7 crystals of space group Pm that contain nitrogen are listed below with their static permittivity and mean nearest-neighbour distance. All values were calculated with PBE in VASP.

```
crystal,static relative permittivity,mean nearest-neighbour distance (Å)
YGa3N4,12.9,1.9873
Sc2AlGaN4,12.6,1.9696
ScAl7N8,9.5,1.9108
ScAl2InN4,11.8,1.9571
Si3Ge2SnN8,10.4,1.7920
Al2GaInN4,10.5,1.9363
ScAlB2N4,15.4,1.6060
```

Range of the mean nearest-neighbour distance: from 1.6060 Å for ScAlB2N4 to 1.9873 Å for YGa3N4. Across these crystals, the static permittivity does not follow the mean nearest-neighbour distance in any clear way.